Work function and surface energy for a set of films that contain hafnium

For each of 7 films that contain hafnium, the table lists the work function and surface energy. These are computed values, obtained with PBE as implemented in Quantum ESPRESSO 7.5.

```
crystal,crystal structure,film,work function (eV),surface energy (J/m²)
ZrHfN2(010),C2/m,4.8 Å,3.48,2.733
Hf2TiCN2(010),Imm2,6.8 Å,2.78,1.470
Hf4InAg(100),C2/m,5.8 Å,3.83,2.722
HfNi2Sb(10-10),P6_3/mmc,3.7 Å,3.76,2.065
Hf2InC(10-10),P6_3/mmc,14.4 Å,3.69,2.357
Zr2HfTi2N5(110),I4/mmm,6.7 Å,2.46,1.274
Hf2CN(010),Pmmn,9.2 Å,2.77,1.568
```

- The largest work function in the table belongs to Hf4InAg(100), at 3.83 eV. The smallest belongs to Zr2HfTi2N5(110), at 2.46 eV.
- As a rule, the surface energy is higher where the work function is larger, though the rule is not strict.
- The tendency does not hold for HfNi2Sb(10-10) and ZrHfN2(010). With 3.76 eV against 3.48 eV, HfNi2Sb(10-10) has the larger work function, but with 2.065 J/m² against 2.733 J/m², its surface energy is lower.
- The 4 crystals that contain nitrogen have a mean work function of 2.87 eV. For the others, the mean is 3.76 eV.